# Work function and density of states near the Fermi level of films that contain hafnium

The table that follows gathers 10 films that contain hafnium together with their work function and density of states near the Fermi level. The values are not measured but calculated, with PBEsol as implemented in VASP.

```
crystal              crystal structure                     film  work function (eV)  DOS within 0.2 eV of the Fermi level (states/eV per atom)
Hf4ZnSn(010)                      C2/m                    3.6 Å                 3.7                                                       1.18
HfIr3(111)                  Cu3Au type                    9.1 Å                 4.9                                                       1.07
HfNi2Sb(10-10)                P6_3/mmc                    3.6 Å                 3.8                                                       1.05
Hf3Ge2(100)                     P4/mbm                   10.7 Å                 3.9                                                       0.87
HfWTe8(100)                       P422                   13.0 Å                 4.8                                                       0.58
HfTiSi2(010)                    P2_1/m                    5.5 Å                 4.0                                                       0.52
HfN(11-20)                    wurtzite                    6.9 Å                 3.8                                                       0.47
HfTa2Ga2Si2Ge2(001)                  –  13 Å, Ga at the surface                 4.2                                                       0.44
Hf2TiC2O(110)                   I4/mmm                    9.1 Å                 3.3                                                       0.32
Hf2TiC3(010)                      Cmmm                   20.3 Å                 4.3                                                       0.13
```

I have looked for a pattern linking density of states near the Fermi level and work function in these data and found none that is clear. The work function ranges from 3.3 eV for Hf2TiC2O(110) to 4.9 eV for HfIr3(111). With a density of states near the Fermi level of 1.07 states/eV per atom, HfIr3(111) is very close to HfNi2Sb(10-10) at 1.05 states/eV per atom. The work function, on the other hand, is 4.9 eV for HfIr3(111) and 3.8 eV for HfNi2Sb(10-10).